Using FLEUR, the Fermi velocities of 15 crystals that contain silicon were calculated with PBEsol. The results are set out in the table below. The calculations use structures that had previously been relaxed with PBE. The mean atomic mass needs no calculation of this kind, since it follows from the formula alone.

| crystal | structure | mean atomic mass (u) | mean Fermi velocity (×10⁵ m/s) |
|---|---|---|---|
| SiSn | rock salt | 73.40 | 12.8 |
| SiSn | I-4m2 | 73.40 | 12.1 |
| CoSi2 | I4/mmm | 38.37 | 6.7 |
| NiPtSi | I-4m2 | 93.95 | 5.5 |
| MnCo2Si | Heusler | 50.22 | 5.1 |
| MnPtSi | half-Heusler | 92.70 | 5.0 |
| VSi2 | I4/mmm | 35.70 | 5.0 |
| TiNbSi2 | Cmmm | 49.24 | 4.2 |
| TaSiC2 | P-4m2 | 58.26 | 4.1 |
| CdSiN2 | P-6m2 | 42.13 | 4.0 |
| IrMoSi | half-Heusler | 105.42 | 3.8 |
| CaLi2Si | P4/mmm | 20.51 | 3.7 |
| TaSiGe2 | P-4m2 | 88.57 | 3.5 |
| CdCo2Si | P4/mmm | 64.59 | 3.2 |
| Ni3Si | Cu3Au type | 51.04 | 1.6 |

The highest Fermi velocity in the table belongs to SiSn (rock salt), at 12.8 ×10⁵ m/s, and the lowest to Ni3Si, at 1.6 ×10⁵ m/s. There is no obvious connection here between Fermi velocity and mean atomic mass. A similar Fermi velocity does not mean a similar mean atomic mass. For MnCo2Si the values are 5.1 ×10⁵ m/s and 50.22 u, for MnPtSi they are 5.0 ×10⁵ m/s and 92.70 u.